The table that follows reports the maximum zone-centre phonon frequency without LO shift and elastic constant C11 of 15 crystals of space group P4/nmm, each calculated with PBEsol in GPAW.

| crystal | max. phonon at Γ, no LO shift (cm⁻¹) | C11 (GPa) |
|---|---|---|
| NaLiSe | 370.11 | 53.50 |
| RbLiSe | 358.89 | 47.63 |
| SrCdSbF | 234.14 | 102.18 |
| TaRuN | 579.16 | 549.86 |
| PbClF | 286.50 | 88.10 |
| CaClF | 338.85 | 107.14 |
| CsKS | 187.44 | 30.85 |
| ZrSiS | 367.47 | 271.22 |
| NaCuSe | 188.11 | 93.58 |
| KZnBi | 157.90 | 42.54 |
| LiBeSb | 490.05 | 121.95 |
| KMgSb | 266.41 | 57.26 |
| BaClF | 282.71 | 77.78 |
| HfSiS | 375.17 | 273.19 |
| RbKS | 199.15 | 31.52 |

The highest maximum zone-centre phonon frequency without LO shift in the table belongs to TaRuN (579.16 cm⁻¹), and the lowest belongs to KZnBi (157.90 cm⁻¹). The maximum zone-centre phonon frequency without LO shift and the elastic constant C11 largely move together, so a higher maximum zone-centre phonon frequency without LO shift mostly comes with a higher elastic constant C11.

An exception is NaLiSe: its maximum zone-centre phonon frequency without LO shift is higher than that of SrCdSbF (370.11 cm⁻¹ against 234.14 cm⁻¹), yet its elastic constant C11 is lower (53.50 GPa against 102.18 GPa). Averaged over the 4 crystals that contain potassium, the maximum zone-centre phonon frequency without LO shift is 202.73 cm⁻¹, compared with 351.92 cm⁻¹ for the remaining ones.